This file covers 7 crystals that contain antimony. Their longitudinal speed of sound and transverse speed of sound are results of calculations with PET-OMAD-S in UPET, not measured values. The mean atomic mass is not a calculated result. It follows directly from the chemical formula.

| crystal | longitudinal speed of sound (km/s) | mean atomic mass (u) | transverse speed of sound (km/s) |
|---|---|---|---|
| Ga5SbAs2P2 (R3m) | 4.756 | 68.22 | 2.7 |
| AlIn2Sb3 (I-4m2) | 3.812 | 103.65 | 2.1 |
| AlBSbP (P3m1) | 6.079 | 47.63 | 3.4 |
| Mg4NiAg3Sb4 (P-43m) | 4.010 | 80.55 | 2.0 |
| Al2BSb2As (P3m1) | 4.938 | 63.87 | 2.7 |
| KCdSb (P4/nmm) | 2.858 | 91.09 | 1.6 |
| Lu3YNi4Sb4 (P-43m) | 4.400 | 111.30 | 2.4 |

Across the table, the longitudinal speed of sound mostly rises with the transverse speed of sound, though not in every case. One case that departs from this is AlIn2Sb3, whose transverse speed of sound of 2.1 km/s exceeds the 2.0 km/s of Mg4NiAg3Sb4, while its longitudinal speed of sound of 3.812 km/s is lower than the 4.010 km/s of Mg4NiAg3Sb4. Values of the longitudinal speed of sound lie between 2.858 km/s, for KCdSb, and 6.079 km/s, for AlBSbP. Of the crystals listed, 3 contain aluminium. Their mean longitudinal speed of sound is 4.943 km/s, against 4.006 km/s for the remainder.